**Calculated longitudinal speeds of sound of crystals that contain arsenic**

Calculations with PBE in GPAW 26.7.0 gave the longitudinal speeds of sound of the 6 crystals that contain arsenic in this table. Unlike the other columns, the mean atomic mass comes from the formula, not from the calculations.

```json
[
  {"crystal": "GaInSbAs", "structure": "P3m1", "longitudinal speed of sound (km/s)": 3.9, "mean atomic mass (u)": 95.3},
  {"crystal": "GaAs", "structure": "R-3m", "longitudinal speed of sound (km/s)": 4.6, "mean atomic mass (u)": 72.3},
  {"crystal": "Al4AsP3", "structure": "Pm", "longitudinal speed of sound (km/s)": 7.0, "mean atomic mass (u)": 34.5},
  {"crystal": "AlGaIn2As4", "structure": "P-42m", "longitudinal speed of sound (km/s)": 4.4, "mean atomic mass (u)": 78.3},
  {"crystal": "ZnSiAs2", "structure": "I-42d", "longitudinal speed of sound (km/s)": 5.2, "mean atomic mass (u)": 60.8},
  {"crystal": "AlInAs2", "structure": "P3m1", "longitudinal speed of sound (km/s)": 4.6, "mean atomic mass (u)": 72.9}
]
```

The longitudinal speed of sound ranges from 3.9 km/s for GaInSbAs to 7.0 km/s for Al4AsP3. Crystals with a higher longitudinal speed of sound mostly have a lower mean atomic mass. The mean longitudinal speed of sound is 4.3 km/s among the 3 crystals that contain indium and 5.6 km/s among the rest.